The formation energy and mean nearest-neighbour distance shown for these 8 crystals that contain niobium come from MACE-MPA-0 calculations run in MACE. No calculation is needed for the mean atomic mass, which the formula fixes. Whether each of these crystals can be made is not settled by such calculations. Some of them exist only on paper.

```
crystal,structure,mean atomic mass (u),formation energy (eV/atom),mean nearest-neighbour distance (Å)
NbRe,Cmmm,139.56,-0.14,2.734
Nb3Ga,Pm-3n,87.11,-0.21,2.662
TaNb2WC4,Pmm2,74.83,-0.20,2.237
TaNbGa2N4,P3m1,58.67,-0.50,2.133
TaNbO5,Cmcm,50.55,-2.76,1.922
ZrTiNbO6,P3m1,36.44,-2.94,2.122
TiNbAlO6,P4_2nm,29.31,-2.98,1.940
NbAlSi2O8,I-4m2,25.34,-2.76,1.698
```

Where the formation energy is higher, the mean atomic mass is usually higher as well. NbAlSi2O8 runs against this: its formation energy is higher than that of ZrTiNbO6 (−2.76 eV/atom against −2.94 eV/atom), yet its mean atomic mass is lower (25.34 u against 36.44 u). The 4 crystals that contain oxygen have a mean formation energy of −2.86 eV/atom. The others average −0.26 eV/atom. The formation energy ranges from −2.98 eV/atom for TiNbAlO6 to −0.14 eV/atom for NbRe.